The band gap, electron affinity and ionisation energy of films that contain gallium

The band gap, electron affinity and ionisation energy of 10 films that contain gallium were computed with optB88-vdW. SIESTA was used for all runs, and the table shows the results. The structures used here were relaxed with PBE before these calculations were made.

\begin{tabular}{lrrrrr}
\hline
crystal & crystal structure & film & band gap (eV) & electron affinity (eV) & ionisation energy (eV) \\
\hline
LiGaS2(110) & I-42d & 8.0 Å & 2.77 & 3.6 & 6.40 \\
LiGaSe2(11-20) & R3m & 4.1 Å & 2.65 & 3.6 & 6.28 \\
GaN(10-10) & wurtzite & 5.6 Å & 1.80 & 4.1 & 5.86 \\
Al2Ga3P5(11-20) & R3m & 3.9 Å & 2.08 & 3.7 & 5.82 \\
Al2GaP3(010) & Cc & 17.5 Å & 1.19 & 4.4 & 5.57 \\
AlGaInP3(010) & Imm2 & 6.0 Å & 0.53 & 4.9 & 5.42 \\
NaGaSe2(101) & I4/mcm & 7.4 Å & 1.98 & 3.4 & 5.41 \\
AlGa2As3(010) & Imm2 & 18.3 Å & 1.04 & 4.2 & 5.19 \\
Ga2SbAs(11-20) & R3m & 4.2 Å & 1.23 & 3.8 & 5.07 \\
BaLaGaO4(100) & I4mm & 7.9 Å & 2.05 & 2.4 & 4.44 \\
\hline
\end{tabular}

Of all crystals in the table, LiGaS2(110) has the largest band gap and AlGaInP3(010) the smallest. Crystals with a larger electron affinity mostly have a smaller band gap. Compare LiGaS2(110) with BaLaGaO4(100). The electron affinity is 3.6 eV for LiGaS2(110) and 2.4 eV for BaLaGaO4(100). The band gap is 2.77 eV for LiGaS2(110) and 2.05 eV for BaLaGaO4(100), so it is larger for the crystal with the larger electron affinity. Al2Ga3P5(11-20) and NaGaSe2(101) also break the trend. Al2Ga3P5(11-20) has the larger electron affinity (3.7 eV against 3.4 eV), but its band gap is larger (2.08 eV against 1.98 eV). The mean band gap is 1.21 eV for the 4 crystals that contain aluminium, and 2.08 eV for the others.